## Table of band gaps for crystals that contain tellurium

The band gaps listed here for 14 crystals that contain tellurium are calculated values (PW91, FLEUR MaX-R8.1). All crystal structures had been relaxed with LDA before these calculations. The mean atomic mass is taken from the formula, not computed.

| crystal | mean atomic mass (u) | band gap (eV) |
|---|---|---|
| Pb4Te3Se (R-3m) | 161.32 | 0.53 |
| Hg4Te3Se (P-43m) | 158.02 | 0.00 |
| Pb3TeSeS (P3m1) | 143.37 | 0.35 |
| BaAuTeF (P4/nmm) | 120.22 | 0.66 |
| Cd4Te3Se (R-3m) | 113.93 | 0.00 |
| Cd4Te3Se (P-43m) | 113.93 | 0.65 |
| InMo3Te3 (P6_3/m) | 112.21 | 0.00 |
| GeSnTe2 (Cm) | 111.63 | 0.22 |
| Cd2TeSe (P3m1) | 107.85 | 0.28 |
| BaAgTeF (P4/nmm) | 97.95 | 1.77 |
| BaCuTeF (P4/nmm) | 86.87 | 0.85 |
| Na2Ag2TeSe (P4mm) | 78.05 | 0.20 |
| BaLiTeF (P4/nmm) | 72.72 | 2.65 |
| Na4Ag4TeSe2S (I4mm) | 70.09 | 0.27 |

No steady rise or fall in band gap appears down the group: BaCuTeF 0.85 eV, BaAgTeF 1.77 eV, BaAuTeF 0.66 eV. A plot of band gap against mean atomic mass for these crystals would show scatter rather than a trend.